This table collects calculated mean nearest-neighbour distance and formation energy for 9 crystals that contain potassium. All values come from r2SCAN calculations carried out in VASP.

| crystal | structure | mean nearest-neighbour distance (Å) | formation energy (eV/atom) |
|---|---|---|---|
| KLaZrSnO6 | P-42c | 2.1780 | -2.96 |
| CsKNaYCl6 | F-43m | 2.8562 | -2.42 |
| K2TiCl6 | Fm-3m | 2.5942 | -2.07 |
| KGaTe2 | I-42d | 2.8481 | -0.81 |
| K4ZnAs2 | C222_1 | 2.9241 | -0.58 |
| KHg2 | Imma | 3.2362 | -0.30 |
| K3AuSi3Ge | Pmn2_1 | 2.7607 | -0.23 |
| KPb3 | R-3m | 3.3545 | -0.17 |
| KSnP | P6_3/mmc | 3.0142 | -0.12 |

- At one end of the range stands KPb3, with a mean nearest-neighbour distance of 3.3545 Å. At the other stands KLaZrSnO6, with 2.1780 Å.
- As a rule, though not without exceptions, the crystals whose formation energy is higher also have the larger mean nearest-neighbour distance.
- Compared with CsKNaYCl6, K3AuSi3Ge has the higher formation energy (-0.23 eV/atom against -2.42 eV/atom) and yet the smaller mean nearest-neighbour distance (2.7607 Å against 2.8562 Å).